**Calculated ionisation energy, mean nearest-neighbour distance and electron affinity of films that contain sulfur**

This table covers 13 films that contain sulfur. The ionisation energy, mean nearest-neighbour distance and electron affinity shown for each were computed with r2SCAN, and the runs were done in VASP.

```
crystal         crystal structure    film  ionisation energy (eV)  mean nearest-neighbour distance (Å)  electron affinity (eV)
KCrS2(11-20)                 R-3m   7.2 Å                     3.8                                 2.53                     3.2
NaS(11-20)               P6_3/mmc  11.2 Å                     4.3                                 2.46                     2.7
CdPbSeS(11-20)               P3m1   8.1 Å                     5.6                                 2.63                     3.8
Cd2TeS(11-20)                 R3m   8.7 Å                     5.8                                 2.58                     4.0
SnS2(001)                   Fd-3m   7.9 Å                     6.2                                 2.52                     4.9
CdHgS2(11-20)                 R3m   6.2 Å                     5.9                                 2.49                     4.3
TiSnS4(110)                  Imma  10.0 Å                     6.5                                 2.38                     5.3
CuInS2(110)                 I-42d   5.8 Å                     5.3                                 2.29                     4.1
Rb2S(111)            antifluorite  13.6 Å                     3.0                                 3.36                     0.8
Ba2S3(110)                 I4_1md   8.3 Å                     4.6                                 2.65                     2.1
ZrS2(100)                  Pca2_1   9.6 Å                     4.5                                 2.47                     3.0
ZnHgSeS(11-20)                R3m   6.0 Å                     5.9                                 2.39                     4.2
SrS(001)                rock salt   9.0 Å                     4.7                                 2.99                     1.7
```

The mean nearest-neighbour distance spans from 2.29 Å for CuInS2(110) to 3.36 Å for Rb2S(111). On the whole, a larger electron affinity goes with a smaller mean nearest-neighbour distance, but not in every case. The trend does not hold for Cd2TeS(11-20) and NaS(11-20). With 4.0 eV against 2.7 eV, Cd2TeS(11-20) has the larger electron affinity, and still its mean nearest-neighbour distance, at 2.58 Å, is larger than that of NaS(11-20), at 2.46 Å. A second exception is SnS2(001) against CuInS2(110): SnS2(001) has the larger electron affinity (4.9 eV against 4.1 eV), yet its mean nearest-neighbour distance of 2.52 Å is larger than the 2.29 Å of CuInS2(110).